## Calculated effective electron mass and band gap of crystals of space group I-4m2

This table reports calculated effective electron mass and band gap for 11 crystals of space group I-4m2. All values come from PBE calculations performed in Quantum ESPRESSO. The calculations were performed on structures that had been relaxed with PBEsol beforehand. With PBE, calculated band gaps tend to fall below the measured values.

| crystal | electron mass (mₑ) | band gap (eV) |
|---|---|---|
| ZrHfSi2O8 | 2.000 | 4.85 |
| Si9Ge | 0.265 | 0.52 |
| Ga5SbAs2P2 | 0.051 | 0.50 |
| Ga2InN3 | 0.093 | 0.75 |
| LaTa2AgO7 | 0.517 | 1.28 |
| Ga2InP3 | 0.102 | 1.22 |
| ZrHfO4 | 0.664 | 4.13 |
| YScP2O8 | 3.229 | 4.37 |
| ZrHf2SiO8 | 0.605 | 4.25 |
| Hf2SiSnO8 | 0.563 | 3.60 |
| HfGeO4 | 0.520 | 3.09 |

With an effective electron mass of 3.229 mₑ, YScP2O8 stands at the top of the set. Ga5SbAs2P2 stands at the bottom, with 0.051 mₑ. The data suggest a general tendency: where the effective electron mass is larger, the band gap is usually larger too. An exception is Si9Ge. Its effective electron mass (0.265 mₑ) is larger than that of Ga2InN3 (0.093 mₑ), yet its band gap, 0.52 eV, is smaller than the 0.75 eV of Ga2InN3. Of the crystals in the table, 7 contain oxygen. Their effective electron mass averages 1.157 mₑ, against 0.128 mₑ for the others.